Calculated density and volume per atom for crystals of two elements

8 crystals of two elements with their density and volume per atom, calculated with PBE in VASP 6.6.1. Mean atomic mass: from the formula, not from the calculations.

| crystal | mean atomic mass (u) | density (g/cm³) | volume per atom (Å³) |
|---|---|---|---|
| Ta5N (P-3m1) | 153 | 15.6 | 16.31 |
| Ga7As (P-6m2) | 70 | 6.0 | 19.42 |
| B5C2 (C2/m) | 11 | 2.7 | 6.90 |
| B3N2 (P-3m1) | 12 | 2.6 | 7.64 |
| NaTi2 (cubic Laves) | 40 | 3.1 | 21.54 |
| MgH6 (P-6m2) | 4 | 0.9 | 8.17 |
| Be2P (P-6m2) | 16 | 1.9 | 14.10 |
| Pt2Te (I4/mcm) | 173 | 14.4 | 19.90 |

Volume per atom is largest for NaTi2 (21.54 Å³) and smallest for B5C2 (6.90 Å³). Mostly, a crystal with a higher mean atomic mass also has a larger volume per atom. For Ta5N the mean atomic mass is higher than for NaTi2 (153 u, 40 u), but the volume per atom is smaller (16.31 Å³, 21.54 Å³). With PBE, volumes usually come out a little above measured values, and densities a little below.